Listed below are the net spin moment per atom, energy above the bulk, electron affinity and ionisation energy of 7 sheets that contain chromium. All values were obtained from calculations with PBE+D3(BJ) in GPAW.

```json
[
  {"crystal": "Cr2SiGeTe6", "form": "single layer", "net moment per atom (μB)": 0.60, "energy above the bulk (J/m²)": 0.435, "electron affinity (eV)": 4.548, "ionisation energy (eV)": 4.835},
  {"crystal": "CrSiTe3", "form": "2 layers", "net moment per atom (μB)": 0.60, "energy above the bulk (J/m²)": 0.447, "electron affinity (eV)": 4.492, "ionisation energy (eV)": 4.899},
  {"crystal": "Mn2CrO6", "form": "single layer", "net moment per atom (μB)": 0.89, "energy above the bulk (J/m²)": 0.261, "electron affinity (eV)": 7.119, "ionisation energy (eV)": 7.235},
  {"crystal": "CrGeTe3", "form": "2 layers", "net moment per atom (μB)": 0.60, "energy above the bulk (J/m²)": 0.455, "electron affinity (eV)": 4.624, "ionisation energy (eV)": 4.876},
  {"crystal": "CrI2", "form": "single layer", "net moment per atom (μB)": 1.33, "energy above the bulk (J/m²)": 0.279, "electron affinity (eV)": 4.245, "ionisation energy (eV)": 4.439},
  {"crystal": "CrMoGe2Te6", "form": "single layer", "net moment per atom (μB)": 0.59, "energy above the bulk (J/m²)": 0.483, "electron affinity (eV)": 4.818, "ionisation energy (eV)": 4.873},
  {"crystal": "CrI3", "form": "2 layers", "net moment per atom (μB)": 0.75, "energy above the bulk (J/m²)": 0.276, "electron affinity (eV)": 4.478, "ionisation energy (eV)": 5.648}
]
```

In this set, the net spin moment per atom is largest for CrI2 and smallest for CrMoGe2Te6, with values of 1.33 μB and 0.59 μB. A larger net spin moment per atom tends to go with a lower energy above the bulk in this table. CrI2 and Mn2CrO6 run against this tendency. Although CrI2 has the larger net spin moment per atom (1.33 μB, compared with 0.89 μB for Mn2CrO6), its energy above the bulk of 0.279 J/m² is higher than the 0.261 J/m² of Mn2CrO6. Averaged over the 4 crystals that contain tellurium, the net spin moment per atom is 0.60 μB, and averaged over the others, 0.99 μB.